VASP was used to calculate the minimum optical phonon frequency, transverse speed of sound, Poisson's ratio and longitudinal speed of sound of 14 crystals that contain cadmium with PBE, and the results were entered in the table.

<table>
<tr><th>crystal</th><th>min. optical phonon at Γ (cm⁻¹)</th><th>transverse speed of sound (km/s)</th><th>Poisson's ratio</th><th>longitudinal speed of sound (km/s)</th></tr>
<tr><td>CdPdO2 (Pmna)</td><td>−44.54</td><td>1.811</td><td>0.412</td><td>4.7</td></tr>
<tr><td>CdHg3Te3S (Pmm2)</td><td>15.69</td><td>1.375</td><td>0.342</td><td>2.8</td></tr>
<tr><td>Cd3Hg2Te5 (R3m)</td><td>16.80</td><td>1.420</td><td>0.338</td><td>2.9</td></tr>
<tr><td>Cd3Hg2Te4Se (I-4m2)</td><td>19.68</td><td>1.453</td><td>0.338</td><td>2.9</td></tr>
<tr><td>CdHg4S5 (I-4m2)</td><td>23.66</td><td>1.547</td><td>0.358</td><td>3.3</td></tr>
<tr><td>Zn2Cd2Te3Se (R3m)</td><td>26.44</td><td>1.796</td><td>0.313</td><td>3.4</td></tr>
<tr><td>ZnCdTe2 (P3m1)</td><td>31.55</td><td>1.721</td><td>0.313</td><td>3.3</td></tr>
<tr><td>CaCdAsI (Pmm2)</td><td>31.93</td><td>1.152</td><td>0.378</td><td>2.6</td></tr>
<tr><td>MgZn2Cd2S5 (R3m)</td><td>33.34</td><td>2.365</td><td>0.335</td><td>4.7</td></tr>
<tr><td>ZnCd2SeS2 (P3m1)</td><td>40.28</td><td>1.978</td><td>0.343</td><td>4.0</td></tr>
<tr><td>MgCd2SeS2 (P3m1)</td><td>40.46</td><td>2.030</td><td>0.349</td><td>4.2</td></tr>
<tr><td>CsCdCl3 (cubic perovskite)</td><td>48.78</td><td>1.912</td><td>0.297</td><td>3.6</td></tr>
<tr><td>Be4CdSe5 (I-4m2)</td><td>49.02</td><td>2.903</td><td>0.258</td><td>5.1</td></tr>
<tr><td>MgZn6CdS8 (P-42m)</td><td>65.60</td><td>2.711</td><td>0.312</td><td>5.2</td></tr>
</table>

A higher minimum optical phonon frequency mostly went together with a higher transverse speed of sound. Not every crystal followed this tendency. CaCdAsI, with a minimum optical phonon frequency of 31.93 cm⁻¹, had a higher minimum optical phonon frequency than CdPdO2 (−44.54 cm⁻¹), yet its transverse speed of sound of 1.152 km/s was lower than the 1.811 km/s of CdPdO2.

The phonon frequencies in the table were recorded with imaginary values shown as negative ones. Any such value indicated that the structure was unstable in this form.